Using Elk at the RPBE level, we calculated the band gaps of 9 crystals that contain scandium. The results are tabulated below. The geometries used here were obtained from an earlier relaxation with PBEsol. The mean atomic mass in the table is not a calculated result but follows directly from the chemical formula.

```
crystal    structure  band gap (eV)  mean atomic mass (u)
ScAuO2      P6_3/mmc           1.91                    68
YSc2AlN4        P2/m           0.32                    33
YSc2GaN4        P2/m           0.55                    38
ScB2          P6/mmm           0.00                    22
ScF3           P-3m1           5.75                    25
Sc6InN7         R-3m           0.32                    34
LiScTeS         Pmm2           0.00                    53
YSc2InN4        P2/m           0.83                    44
ScPt3     Cu3Au type           0.00                   158
```

In the series YSc2AlN4 0.32 eV, YSc2GaN4 0.55 eV, YSc2InN4 0.83 eV, where only one element changes down a group, the band gap rises at every step. No clear trend links the mean atomic mass to the band gap across this set.